# A table of maximum atomic spin moment and gap between filled and empty levels for nitrogen-doped crystals that contain oxygen

The table below lists the maximum atomic spin moment and gap between filled and empty levels of 7 nitrogen-doped crystals that contain oxygen. All values were calculated with WC in SIESTA. It should be mentioned that the crystal structures were taken from an earlier relaxation with PBE.

| crystal | crystal structure | defect | max. spin moment of an atom (μB) | gap between filled and empty levels (eV) |
|---|---|---|---|---|
| YTaO4 | P2/c | N-doped, cell of 24 atoms | 0.52 | 0.71 |
| Zn3Cd2O5 | Cm | N-doped, cell of 30 atoms | 0.60 | 0.04 |
| SiO2 | P3_121 | N-doped, cell of 27 atoms | 0.82 | 0.74 |
| Na2TaNbO6 | R3 | N-doped, cell of 30 atoms | 0.60 | 0.00 |
| SiGeO4 | C222_1 | N-doped, cell of 24 atoms | 0.75 | 0.94 |
| WMoO6 | P4mm | N-doped, cell of 32 atoms | 0.50 | 0.00 |
| MgZnO2 | R-3m | N-doped, cell of 28 atoms | 0.48 | 0.00 |

In most cases, a crystal whose gap between filled and empty levels is larger also has a maximum atomic spin moment that is larger. Not every crystal fits this picture. For N-doped YTaO4 the gap between filled and empty levels is 0.71 eV, which is larger than the 0.00 eV of N-doped Na2TaNbO6, but for N-doped Na2TaNbO6 the maximum atomic spin moment is 0.60 μB, and that of N-doped YTaO4, 0.52 μB, is smaller. Of the crystals in the table, N-doped SiO2 has the largest maximum atomic spin moment, 0.82 μB, and N-doped MgZnO2 has the smallest, 0.48 μB.